Formation energy and basal-plane lattice thermal conductivity at 300 K of crystals that contain antimony

Below are the calculated formation energy and basal-plane lattice thermal conductivity at 300 K of 9 crystals that contain antimony. The calculations used PET-OMat-S+D3(BJ) as implemented in UPET.

```
crystal	structure	formation energy (eV/atom)	basal-plane lattice thermal conductivity at 300 K (W/(m K))
AlGaIn2Sb4	P-4m2	-0.04	9.87
Al3InSb4	I-42m	-0.05	15.38
Ga5InSb6	P3m1	-0.06	6.64
In7Sb3As4	R3m	-0.09	5.61
Al7Sb3As4	R3m	-0.22	24.99
NaMgSb	P4/nmm	-0.50	3.09
RbMgSb	P4/nmm	-0.57	4.09
CsMgSb	P4/nmm	-0.58	2.85
KMgSb	P4/nmm	-0.59	4.72
```

There is a general tendency for a higher formation energy to go with a higher basal-plane lattice thermal conductivity at 300 K. The comparison of AlGaIn2Sb4 with Al7Sb3As4 runs against the tendency: the formation energy of AlGaIn2Sb4 is higher (-0.04 eV/atom against -0.22 eV/atom), whereas its basal-plane lattice thermal conductivity at 300 K is lower (9.87 W/(m K) against 24.99 W/(m K)). The highest basal-plane lattice thermal conductivity at 300 K in the table belongs to Al7Sb3As4 (24.99 W/(m K)), the lowest to CsMgSb (2.85 W/(m K)).